### Calculated band gap and ionisation energy of films that contain selenium

Calculated values of the band gap and ionisation energy are presented for 16 films that contain selenium. The calculations were carried out with Quantum ESPRESSO 7.5 at the PBEsol level.

| crystal | crystal structure | film | band gap (eV) | ionisation energy (eV) |
|---|---|---|---|---|
| ZnSe(10-10) | wurtzite | 13.8 Å | 1.588 | 5.651 |
| CdSe(110) | zinc blende | 8.6 Å | 1.333 | 5.701 |
| Zn2SeS(10-10) | P6_3mc | 10.1 Å | 1.595 | 5.526 |
| Zn2Cd2TeSe3(010) | Cm | 4.2 Å | 2.388 | 5.828 |
| K3Se2Cl3O7(010) | – | 8 Å, Se at the surface | 2.409 | 5.785 |
| ZnHgSe2(10-10) | P6_3mc | 10.8 Å | 0.499 | 5.307 |
| CdHgTeSe(11-20) | P3m1 | 6.7 Å | 1.255 | 5.493 |
| MgCd3Se2S2(010) | Cm | 6.3 Å | 1.879 | 5.868 |
| Zn2Cd2Te3Se(11-20) | – | 9 Å, Se at the surface | 1.438 | 5.386 |
| Zr5Ti5Se2O18(100) | – | 10 Å, Se at the surface | 2.118 | 6.921 |
| CdPb2SeS2(10-10) | P-3m1 | 7.1 Å | 1.064 | 5.062 |
| ZnCdSeS(11-20) | R3m | 8.1 Å | 1.741 | 5.869 |
| Hg3SeS2(110) | – | 12 Å, Se at the surface | 0.280 | 5.252 |
| CdPbSe2(100) | Pmn2_1 | 4.0 Å | 1.037 | 5.184 |
| Te3Se2O10(001) | – | 9 Å, Se at the surface | 2.319 | 6.144 |
| Zn5Se4S(100) | I-4m2 | 4.0 Å | 2.422 | 5.771 |

In broad terms, the band gap tends to be larger where the ionisation energy is higher. One exception is Zr5Ti5Se2O18(100) relative to Zn5Se4S(100). The ionisation energy is 6.921 eV for Zr5Ti5Se2O18(100) and 5.771 eV for Zn5Se4S(100), but the band gap of Zr5Ti5Se2O18(100), 2.118 eV, is smaller than the 2.422 eV of Zn5Se4S(100).